# Change in volume per atom and maximum gap near the Fermi level, point defects in crystals that contain oxygen

The table below holds change in volume per atom and maximum gap near the Fermi level for 7 point defects in crystals that contain oxygen. All values were calculated with PBEsol using the unnamed plane-wave code.

<table>
<tr><th>crystal</th><th>crystal structure</th><th>defect</th><th>change in volume (%)</th><th>max. gap near the Fermi level (eV)</th></tr>
<tr><td>Ga4GeO8</td><td>C2/m</td><td>6.25% S</td><td>5.080</td><td>1.6</td></tr>
<tr><td>ZnGeO3</td><td>R3c</td><td>P-doped, cell of 40 atoms</td><td>4.436</td><td>0.4</td></tr>
<tr><td>TiZnO3</td><td>R-3</td><td>25% Cd</td><td>3.479</td><td>3.1</td></tr>
<tr><td>BiVO4</td><td>I4_1/amd</td><td>12.5% W</td><td>1.432</td><td>2.5</td></tr>
<tr><td>MgZn3O4</td><td>Cm</td><td>Mn-doped, cell of 48 atoms</td><td>0.381</td><td>0.6</td></tr>
<tr><td>Ta2O5</td><td>Pmmn</td><td>6.25% Sb</td><td>-0.067</td><td>2.2</td></tr>
<tr><td>BaTiO3</td><td>P4mm</td><td>25% Sr</td><td>-1.746</td><td>1.9</td></tr>
</table>

Checked maximum gap near the Fermi level against change in volume per atom: no clear connection in these data. The largest maximum gap near the Fermi level belongs to TiZnO3 with 25% Cd (3.1 eV) and the smallest to P-doped ZnGeO3 (0.4 eV).